The table holds minimum optical phonon frequency and formation energy for 8 crystals that contain lead. The values come from PET-MAD-S 1.6 calculations run in UPET 0.3.1.

```
crystal,structure,min. optical phonon at Γ (cm⁻¹),formation energy (eV/atom)
Na2PbClF6,Fm-3m,-126,-1.841
GePb3,P-4m2,25,0.217
K2PbIF6,Fm-3m,-107,-2.075
SiGe2Pb,P-4m2,60,0.192
K2SnPbI6,P4/mmm,-52,-1.134
Cu2AgPb,F-43m,71,0.308
CdGePbS4,I-4,41,-0.569
MgPb3Te2Se2,R3m,34,-0.725
```

Formation energy ranges from −2.075 eV/atom for K2PbIF6 to 0.308 eV/atom for Cu2AgPb. The tendency is clear but not strict: a higher minimum optical phonon frequency usually means a higher formation energy. The tendency fails for CdGePbS4 and GePb3. Although CdGePbS4 has the higher minimum optical phonon frequency (41 cm⁻¹ against 25 cm⁻¹), its formation energy is lower (−0.569 eV/atom against 0.217 eV/atom). Mean formation energy: −0.053 eV/atom for the 3 crystals that contain germanium, −1.093 eV/atom for the rest. The table reports imaginary phonon frequencies as negative values. If one occurs, the structure is not stable in the form considered.